Calculated Poisson's ratio, product of resistivity and mean free path and transverse speed of sound for 7 crystals that contain hafnium (PBEsol, the unnamed code).

| crystal | structure | Poisson's ratio | resistivity × mean free path (×10⁻¹⁶ Ω m²) | transverse speed of sound (km/s) |
|---|---|---|---|---|
| HfTiCN | P4/mmm | 0.2042 | 10.2 | 4.541 |
| ZrHfTiN3 | Imm2 | 0.2462 | 7.2 | 4.292 |
| HfTaMoC3 | Imm2 | 0.2315 | 9.4 | 4.085 |
| Hf2TiCN2 | P-3m1 | 0.2193 | 9.5 | 4.085 |
| HfTa2CN2 | P3m1 | 0.2706 | 6.8 | 3.444 |
| HfTa3Si2 | Fmm2 | 0.2388 | 14.2 | 3.137 |
| HfZn2 | cubic Laves | 0.2817 | 9.3 | 2.453 |

HfTa3Si2 has the largest product of resistivity and mean free path, at 14.2 ×10⁻¹⁶ Ω m². HfTa2CN2 has the smallest, at 6.8 ×10⁻¹⁶ Ω m². The product of resistivity and mean free path broadly runs against the Poisson's ratio: a higher Poisson's ratio usually comes with a smaller product of resistivity and mean free path.

The trend fails for HfTa3Si2 and Hf2TiCN2. Although the Poisson's ratio of HfTa3Si2 is higher (0.2388, against 0.2193), its product of resistivity and mean free path is larger, at 14.2 ×10⁻¹⁶ Ω m² against 9.5 ×10⁻¹⁶ Ω m². For the 4 entries that contain nitrogen, the mean product of resistivity and mean free path comes to 8.4 ×10⁻¹⁶ Ω m², against 11.0 ×10⁻¹⁶ Ω m² for the others.

Whether every crystal here can be made is not something these calculations show. Some are purely on paper.